### Crystals of space group Pmc2_1 with their calculated mean nearest-neighbour distance and density

This table gives calculated mean nearest-neighbour distance and density for 9 crystals of space group Pmc2_1. The method is PBE, and the calculations were done in VASP.

| crystal | mean nearest-neighbour distance (Å) | density (g/cm³) |
|---|---|---|
| MgZnGe2O6 | 1.94 | 5.7 |
| AlGaAsN | 2.10 | 4.7 |
| CoNiSi2 | 2.28 | 6.0 |
| CoNiSiGe | 2.31 | 7.1 |
| CoPtSi2 | 2.31 | 9.6 |
| CoPdSi2 | 2.32 | 6.9 |
| FeNiGe2 | 2.36 | 7.9 |
| Pt4Si3Ge | 2.45 | 12.3 |
| PdPtGe2 | 2.51 | 11.1 |

- At one end of the mean nearest-neighbour distance column stands PdPtGe2 with 2.51 Å. At the other end stands MgZnGe2O6 with 1.94 Å.
- As a rule here, the mean nearest-neighbour distance is larger in crystals whose density is higher.
- Compare CoPtSi2 with CoPdSi2. With 9.6 g/cm³ against 6.9 g/cm³, CoPtSi2 has the higher density. Its mean nearest-neighbour distance, however, is smaller, at 2.31 Å against 2.32 Å.
- One element is exchanged down its group, and the mean nearest-neighbour distance goes up at some steps and not at others: CoNiSi2 2.28 Å, CoPdSi2 2.32 Å, CoPtSi2 2.31 Å.